## Calculated elastic constant C11 and transverse speed of sound of crystals of space group P6_3/mmc

Here you will find 6 crystals of space group P6_3/mmc with their elastic constant C11 and transverse speed of sound, each value calculated using PBE as implemented in the unnamed code.

| crystal | C11 (GPa) | transverse speed of sound (km/s) |
|---|---|---|
| AlW3C2 | 372.4 | 2.76 |
| AlCuO2 | 282.8 | 4.01 |
| KBa3Ru2O9 | 111.9 | 2.34 |
| InCuO2 | 162.9 | 2.43 |
| CsNiCl3 | 23.8 | 1.37 |
| GaCuO2 | 220.8 | 3.12 |

The elastic constant C11 mostly follows the transverse speed of sound. Crystals whose transverse speed of sound is higher generally show a higher elastic constant C11. AlCuO2 runs against this trend. Its transverse speed of sound is higher than that of AlW3C2 (4.01 km/s against 2.76 km/s), yet its elastic constant C11 is lower (282.8 GPa against 372.4 GPa). The elastic constant C11 spans a range from 23.8 GPa for CsNiCl3 up to 372.4 GPa for AlW3C2, which mark the lowest and highest values in the set.